Maximum gap near the Fermi level, change in volume per atom and distance to the site's neighbours of point defects in crystals that contain oxygen

We calculated the maximum gap near the Fermi level, change in volume per atom and distance to the site's neighbours of 11 point defects in crystals that contain oxygen with PBEsol, running the calculations in the unnamed plane-wave code. The table gathers the results.

\begin{tabular}{lrrrrr}
\hline
crystal & crystal structure & defect & max. gap near the Fermi level (eV) & change in volume (\%) & mean distance to neighbours (Å) \\
\hline
BaWO4 & I4\_1/a & Rb-doped, cell of 24 atoms & 4.641 & 1.704 & 2.836 \\
Mg3ZnO4 & Pm-3m & 16.7\% Bi & 1.504 & 14.449 & 2.350 \\
Al4SnO8 & C2/m & 8.33\% Pb & 1.797 & 4.982 & 2.278 \\
ZnO & rock salt & 12.5\% Y & 0.692 & 8.898 & 2.245 \\
TiNi4SiO8 & F-43m & Sb-doped, cell of 28 atoms & 0.306 & 5.908 & 2.239 \\
Al4Bi2O9 & Pbam & Zn-doped, cell of 30 atoms & 2.582 & 1.909 & 2.047 \\
CaAl2O4 & P2\_1/m & Ti-doped, cell of 56 atoms & 3.716 & 1.139 & 1.990 \\
MoO3 & P2\_1/c & V-doped, cell of 32 atoms & 1.123 & -0.699 & 1.910 \\
YTaO4 & C2/c & 12.5\% Mo & 2.628 & -0.081 & 1.876 \\
SiO2 & I-42d & Zn-doped, cell of 24 atoms & 5.056 & 2.669 & 1.871 \\
Cu2O & Pn-3m & 3.12\% Be & 0.469 & -1.120 & 1.526 \\
\hline
\end{tabular}

For change in volume per atom, the table runs from -1.120 % for Cu2O with 3.12% Be up to 14.449 % for Mg3ZnO4 with 16.7% Bi. There is a tendency here, though not a strict law. A larger distance to the site's neighbours generally goes with a larger change in volume per atom. Not every pair follows this rule. Rb-doped BaWO4 has a larger distance to the site's neighbours than Sb-doped TiNi4SiO8 (2.836 Å against 2.239 Å), yet its change in volume per atom is smaller: 1.704 % against 5.908 %.